**Calculated maximum shift of a host atom and outward shift of the neighbours of point defects in crystals that contain gallium**

The following values of maximum shift of a host atom and outward shift of the neighbours were computed for 19 point defects in crystals that contain gallium. All calculations were performed with PBE in GPAW.

```
crystal,crystal structure,defect,max. shift of a host atom (Å),mean outward shift of neighbours (Å)
GaB2As3,Imm2,"As vacancy (3-fold site), cell of 29 atoms",2.6,0.05
AlGa5Se6,–,"Ga vacancy (site 3 of 3), sheet, cell of 35 atoms",2.3,-0.68
AlGa3S6,Cm,"S vacancy (site 3 of 6), cell of 29 atoms",0.8,0.00
Ga2BAs3,Imm2,"As vacancy (next to 2 B and 2 Ga), cell of 29 atoms",0.6,0.05
BaGa4Cu3,P4/mmm,"Cu vacancy (5-fold site), cell of 31 atoms",0.6,0.14
AlGaSbAs,R3m,"Ga vacancy, +0.8% biaxial strain in the (0001) plane, cell of 27 atoms",0.4,-0.34
Ga3SbAs2,P3m1,"Ga vacancy (site 2 of 6), cell of 35 atoms",0.4,-0.38
AlGa2InAs4,R3m,"In vacancy, cell of 31 atoms",0.4,-0.32
Sc2GaBi3,P-6m2,"Bi vacancy (7-fold site), cell of 23 atoms",0.4,-0.02
GaSe,–,"Se vacancy, sheet, cell of 35 atoms",0.3,-0.26
AlGa5As6,P3m1,"Ga vacancy (site 2 of 5), cell of 35 atoms",0.3,-0.25
NbGaC2,P6_3mc,"C vacancy (next to 1 Ga and 3 Nb), cell of 31 atoms",0.2,-0.01
BaGaGeH,Cm,"Ba vacancy, +4.5% biaxial strain in the (11-20) plane, cell of 31 atoms",0.1,-0.07
Al2Ga3InAs6,P3m1,"In-on-Al antisite (site 1 of 2), cell of 36 atoms",0.1,0.14
Ga4Sb3As,Amm2,"As-on-Sb antisite (site 2 of 2), cell of 32 atoms",0.1,-0.12
GaAs,zinc blende,"As-on-Ga antisite, cell of 54 atoms",0.1,0.10
LaGa6Pd,P4/mmm,"La vacancy, cell of 31 atoms",0.1,-0.03
AlGa3Bi2As2,P3m1,"Ga-on-Al antisite, cell of 32 atoms",0.0,0.02
Nb3Ga,Pm-3n,"Ga vacancy, cell of 31 atoms",0.0,0.00
```

Averaged over the 3 crystals that contain antimony, the outward shift of the neighbours comes to -0.28 Å, against -0.07 Å for the crystals that do not. The outward shift of the neighbours and the maximum shift of a host atom appear to vary independently of each other in this set.